15 crystals that contain fluorine. Columns: volume per atom and density. Values calculated with PBE, run in the unnamed code. Mean atomic mass is not a calculated result. It follows from the formula.

```
crystal     structure  mean atomic mass (u)  volume per atom (Å³)  density (g/cm³)
SiF2         fluorite                  22.0                  13.4             2.73
Y2SiClF          P3m1                  52.1                  27.1             3.19
Bi3F            Im-3m                 161.5                  30.4             8.81
Ge2F3            R-3m                  40.5                  16.7             4.01
PtF2             Cmmm                  77.7                  19.3             6.69
TeS2F2           P6mm                  45.9                  25.7             2.97
ScF            P4/nmm                  32.0                  15.9             3.35
Sc3ZrF2          P4mm                  44.0                  18.2             4.02
AsHF             Pmmm                  31.6                  16.8             3.13
Fe2F             Pnnm                  43.6                  12.3             5.88
ScBF6           Pm-3m                  21.2                  19.3             1.82
AsF       zinc blende                  47.0                  19.8             3.94
MgF2            Fd-3m                  20.8                  27.3             1.26
Lu2SiF3        I4/mmm                  72.5                  18.4             6.53
K2F      antifluorite                  32.4                  31.3             1.72
```

Crystals with a higher density mostly have a higher mean atomic mass as well. Fe2F vs Y2SiClF: the density of Fe2F is higher (5.88 g/cm³ vs 3.19 g/cm³), its mean atomic mass lower (43.6 u vs 52.1 u). Contrary to the trend. Although the atoms of Y2SiClF are heavier than those of Fe2F, Y2SiClF is less dense, because each atom takes up more room (27.1 Å³ against 12.3 Å³). Ge2F3 and TeS2F2 also go against the trend: Ge2F3 has the higher density (4.01 g/cm³ vs. 2.97 g/cm³), but its mean atomic mass is lower (40.5 u vs. 45.9 u). The volume per atom of TeS2F2 is 25.7 Å³, that of Ge2F3 is 16.7 Å³. This is why TeS2F2 ends up less dense than Ge2F3 despite its heavier atoms. Range of density: from 1.26 g/cm³ for MgF2 to 8.81 g/cm³ for Bi3F.